### Minimum optical phonon frequency and mean nearest-neighbour distance for crystals of space group Amm2

This table holds 18 crystals of space group Amm2. Its columns give the minimum optical phonon frequency and mean nearest-neighbour distance. All values came from PET-MAD-S 1.6 calculations in UPET 0.3.1.

| crystal | min. optical phonon at Γ (cm⁻¹) | mean nearest-neighbour distance (Å) |
|---|---|---|
| Ta3VO10 | −101.81 | 1.82 |
| Sc5GaN6 | −50.21 | 2.08 |
| V2W5N7 | 44.64 | 2.14 |
| Ta3VS10 | −62.40 | 2.24 |
| Ta3VSe10 | −39.40 | 2.37 |
| ZnHg3S4 | 11.82 | 2.45 |
| Ge7Sn | 46.88 | 2.49 |
| Mg5ZnBiAsP2 | −104.13 | 2.50 |
| Mo2Si3Ge | 184.73 | 2.59 |
| Ti4Cu3Ag | 89.07 | 2.61 |
| TiTaNb5Ru7 | −56.83 | 2.66 |
| Ca4Bi2PN | −98.63 | 2.73 |
| ZnHg3Te4 | 19.72 | 2.75 |
| Pb4Bi2PN | −159.27 | 2.81 |
| Na4Au2SbAs | 45.69 | 2.83 |
| Ba3Mg2Ta3Sb10 | −70.54 | 2.95 |
| Ba4Bi2PN | −49.17 | 3.00 |
| BaCdSn2 | 18.00 | 3.10 |

- Mean nearest-neighbour distance and minimum optical phonon frequency showed no clear relation in this table.
- The 4 crystals that contain phosphorus had a mean minimum optical phonon frequency of −102.80 cm⁻¹. The others averaged 5.67 cm⁻¹.
- The minimum optical phonon frequency was highest for Mo2Si3Ge (184.73 cm⁻¹) and lowest for Pb4Bi2PN (−159.27 cm⁻¹).

Negative values in the phonon table were imaginary frequencies. They showed that the structure was not stable in this form.